# Computed birefringence, lattice parameter c and heat capacity at 300 K of crystals of space group R-3

We look at 6 crystals of space group R-3 in this table. The birefringence, lattice parameter c and heat capacity at 300 K were calculated with PBEsol, using Quantum ESPRESSO.

| crystal | birefringence, extraordinary less ordinary index | c (Å) | isobaric heat capacity at 300 K (J/(K·mol of atoms)) |
|---|---|---|---|
| GaInF6 | 0.012 | 13.7762 | 21.2 |
| AlInF6 | 0.005 | 13.4497 | 20.4 |
| AlGaF6 | 0.004 | 12.8287 | 19.9 |
| CdTiO3 | -0.156 | 14.7936 | 19.9 |
| LiNbO3 | -0.419 | 14.1730 | 19.6 |
| CaMgC2O6 | -0.189 | 15.8858 | 15.7 |

- Compare the birefringence with the heat capacity at 300 K. On the whole, a higher birefringence comes with a higher heat capacity at 300 K.
- Compare CaMgC2O6 with LiNbO3. The birefringence is -0.189 for CaMgC2O6 and -0.419 for LiNbO3. By the tendency, you would expect the opposite of what we find: the heat capacity at 300 K of CaMgC2O6 is lower, 15.7 J/(K·mol of atoms) against 19.6 J/(K·mol of atoms).
- The mean heat capacity at 300 K is 18.4 J/(K·mol of atoms) for the 3 crystals that contain oxygen. It is 20.5 J/(K·mol of atoms) for all the others.